Table of band gap on the k-point mesh and maximum atomic spin moment for crystals of space group R-3c that contain oxygen

Here we give the band gap on the k-point mesh and maximum atomic spin moment of 11 crystals of space group R-3c that contain oxygen. The values come from r2SCAN calculations in VASP. The crystal structures were relaxed beforehand with PBE+U. A gap below 0.1 eV counts as zero. The mean atomic mass is not a calculated result. It follows from the formula. Keep in mind that these calculations do not show whether every crystal can be made. Some exist only on paper.

| crystal | gap on the k-point mesh (eV) | max. spin moment of an atom (μB) | mean atomic mass (u) |
|---|---|---|---|
| Ba3ScNiO6 | 0.00 | 1.0 | 55.60 |
| Ba3MnGaO6 | 0.00 | 3.9 | 57.51 |
| Ba3VPtO6 | 0.91 | 2.5 | 68.55 |
| Sr3FeIrO6 | 0.99 | 4.0 | 55.17 |
| Sr3FeRhO6 | 1.14 | 4.0 | 47.06 |
| Sr3FeCoO6 | 1.43 | 4.0 | 43.06 |
| CaV2B2O7 | 1.48 | 1.8 | 22.96 |
| Sr3ScFeO6 | 1.61 | 4.1 | 41.79 |
| Ca3CrInO6 | 2.25 | 2.8 | 34.82 |
| Sr4MnO6 | 2.34 | 2.9 | 45.58 |
| Ca3TiNiO6 | 2.34 | 1.6 | 29.34 |

In most cases, a crystal with a larger band gap on the k-point mesh has a lower mean atomic mass. This is a tendency, not a law. Among the departures from this tendency is Sr4MnO6. Its band gap on the k-point mesh of 2.34 eV exceeds the 1.48 eV of CaV2B2O7, whereas its mean atomic mass (45.58 u) is higher than the 22.96 u found for CaV2B2O7. Split the table in two. The 3 crystals that contain barium have a mean band gap on the k-point mesh of 0.30 eV. The remaining ones average 1.70 eV. In the series Sr3FeCoO6 1.43 eV, Sr3FeRhO6 1.14 eV, Sr3FeIrO6 0.99 eV, one element moves down its group. The band gap on the k-point mesh falls at each step.